## Crystals that contain germanium: volume per atom and density

For this exercise, 16 crystals that contain germanium were calculated with PET-OMAD-S in UPET, and the table gives their volume per atom and density. The mean atomic mass is not a result of the calculations. It follows directly from the chemical formula.

```
crystal	volume per atom (Å³)	density (g/cm³)	mean atomic mass (u)
GeBi2Te2Se2 (Imm2)	29.979	7.2	129
Ge2SnPb2C (Imm2)	25.706	7.4	115
GeSn4Te4Se (R3m)	28.987	6.5	114
Cs2GeI3Cl3 (R3m)	36.394	4.2	92
W3Si4Ge2 (Fmm2)	13.887	10.8	90
SiGe5Sn4 (Imm2)	26.984	5.3	87
MoGe (WC type)	15.525	9.0	84
Ca2GeSn (Amm2)	26.685	4.2	68
CaNi2Ge2 (I4/mmm)	16.063	6.3	61
SiGeSn4P8 (Pm)	24.765	3.9	59
MgScGe2 (Amm2)	18.789	4.7	54
LaTaSiGeO8 (I-4m2)	12.299	6.2	46
SiGe2SnN4 (I-4)	13.803	5.2	44
Y2Ge2O7 (C2/m)	13.992	4.7	40
ZrSi2Ge2SnN8 (Pm)	13.073	4.7	37
Si6GeC5 (Cm)	11.754	3.5	25
```

The volume per atom ranges from 11.754 Å³ for Si6GeC5 up to 36.394 Å³ for Cs2GeI3Cl3. Crystals with a larger volume per atom mostly have a higher mean atomic mass as well. Not every pair follows this. Although SiGeSn4P8 has a larger volume per atom than W3Si4Ge2 (24.765 Å³ against 13.887 Å³), its mean atomic mass is lower (59 u against 90 u). Of the crystals in the table, 7 contain silicon. Their mean volume per atom is 16.652 Å³, compared with 23.569 Å³ for all the others.